Point defects in crystals that contain manganese: maximum atomic spin moment and density of states near the Fermi level

For 11 point defects in crystals that contain manganese, the maximum atomic spin moment and density of states near the Fermi level were calculated with LDA using GPAW, and the results are given below. The geometries had been relaxed with a different method, PBEsol, prior to these calculations.

| crystal | crystal structure | defect | max. spin moment of an atom (μB) | DOS within 0.4 eV of the Fermi level (states/eV per atom) |
|---|---|---|---|---|
| MnInH3 | R3m | 25% Fe | 0.7 | 0.42 |
| Mn3AlN | Pm-3m | 25% C | 1.0 | 0.86 |
| MnB2 | P6/mmm | B interstitial, cell of 25 atoms | 1.9 | 0.42 |
| Mn3Si | Fm-3m | 16.7% Co | 2.1 | 0.79 |
| Mn3CuAs2 | P4mm | 25% P | 2.9 | 0.70 |
| BaMn2Sb2 | I4/mmm | 25% Mo | 3.2 | 0.80 |
| MnNi2Sn | Heusler | 25% In | 3.3 | 0.69 |
| MnPtSn | half-Heusler | 25% Ir | 3.3 | 0.67 |
| LiMnAs | P4/nmm | As vacancy, cell of 23 atoms | 3.3 | 0.39 |
| MnPt3 | Cu3Au type | 25% Co | 3.5 | 1.08 |
| Li2MnFeO4 | Pmm2 | 25% Mg | 3.6 | 0.45 |

At 1.08 states/eV per atom, MnPt3 with 25% Co showed the highest density of states near the Fermi level of the table. The As vacancy in LiMnAs showed the lowest density of states near the Fermi level, at 0.39 states/eV per atom. The maximum atomic spin moment showed no clear dependence on density of states near the Fermi level across the table.